**Table of outward shift of the neighbours, gap between filled and empty levels and maximum shift of a host atom for point defects in crystals that contain molybdenum**

The table below covers 6 point defects in crystals that contain molybdenum. Its columns give the outward shift of the neighbours, gap between filled and empty levels and maximum shift of a host atom. None of these values was measured. They come from PBEsol calculations in VASP.

```
crystal	crystal structure	defect	mean outward shift of neighbours (Å)	gap between filled and empty levels (eV)	max. shift of a host atom (Å)
MoPbO4	I4_1/a	Mo vacancy, cell of 23 atoms	0.87	0.4	1.01
Rb4MoS4	P-43m	S-on-Mo antisite, cell of 36 atoms	0.60	0.0	0.88
MoPO5	P4/n	O vacancy (1-fold site), cell of 27 atoms	0.53	0.3	0.53
Li2HfMoO6	R3	Li-on-Hf antisite, cell of 40 atoms	0.10	0.3	0.26
Na2MoO4	spinel	Na vacancy, cell of 27 atoms	0.10	0.0	0.14
W3MoO12	P4	Mo-on-W antisite (site 3 of 3), cell of 32 atoms	-0.01	0.7	0.02
```

In most cases a larger maximum shift of a host atom goes with a larger outward shift of the neighbours. The Mo vacancy in MoPbO4 has the largest maximum shift of a host atom in the table, at 1.01 Å. The Mo-on-W antisite in W3MoO12 has the smallest maximum shift of a host atom, at 0.02 Å.